The table lists the net spin moments per atom of 14 crystals of two elements, which we calculate with LDA in VASP. We take the crystal structures as relaxed with PBEsol and do not relax them again. The mean atomic mass does not come from the calculations but follows from the formula.

| crystal | mean atomic mass (u) | net moment per atom (μB) |
|---|---|---|
| CeB6 (Pm-3m) | 29.3 | 0.1 |
| Mn5B2 (C2/c) | 42.3 | 0.2 |
| Fe2Si (P6_3/mmc) | 46.6 | 0.7 |
| MnFe (R-3m) | 55.4 | 0.0 |
| MnFe3 (Fm-3m) | 55.6 | 1.7 |
| FeNi (P4/nmm) | 57.3 | 1.4 |
| Ti2Cu3 (P4/nmm) | 57.3 | 0.0 |
| FeNi3 (Cu3Au type) | 58.0 | 1.1 |
| CoNi3 (R-3m) | 58.8 | 0.8 |
| Mn3Sn (P6_3/mmc) | 70.9 | 1.1 |
| Co3Ag (P-6m2) | 71.2 | 1.1 |
| Ni5Pd3 (Pm) | 76.6 | 0.5 |
| MnPd2 (Pnma) | 89.3 | 0.0 |
| TiAu (CsCl type) | 122.4 | 0.1 |

Averaged over the 5 crystals that contain iron, the net spin moment per atom comes to 1.0 μB, against 0.4 μB for the rest. Across the table, the net spin moment per atom gives no clear guide to the mean atomic mass.